# Crystals of space group I2_12_12_1 that contain oxygen: computed density, formation energy and lattice parameter c

The table lists density, formation energy and lattice parameter c for 7 crystals of space group I2_12_12_1 that contain oxygen, calculated at the PBEsol level with Quantum ESPRESSO 7.5.

| crystal | density (g/cm³) | formation energy (eV/atom) | c (Å) |
|---|---|---|---|
| LaZrNO2 | 6.60 | -2.88 | 8.1179 |
| LaHfNO2 | 8.81 | -2.96 | 8.0529 |
| LaTiNO2 | 6.40 | -2.84 | 7.7264 |
| InCuSiO4 | 5.25 | -1.73 | 7.6817 |
| LaGeNO2 | 7.41 | -1.93 | 7.6636 |
| ZnCdSiO4 | 5.13 | -1.96 | 7.4178 |
| MgZnSiO4 | 3.82 | -2.47 | 7.1364 |

LaZrNO2 has the largest lattice parameter c in the table (8.1179 Å), and MgZnSiO4 has the smallest lattice parameter c (7.1364 Å). Crystals with a larger lattice parameter c mostly have a higher density as well, though not without exception. The tendency does not hold for LaTiNO2 and LaGeNO2. With a larger lattice parameter c (7.7264 Å against 7.6636 Å), LaTiNO2 still has a lower density (6.40 g/cm³ against 7.41 g/cm³). Averaged over the 4 crystals that contain lanthanum, the lattice parameter c is 7.8902 Å, compared with 7.4120 Å for the rest.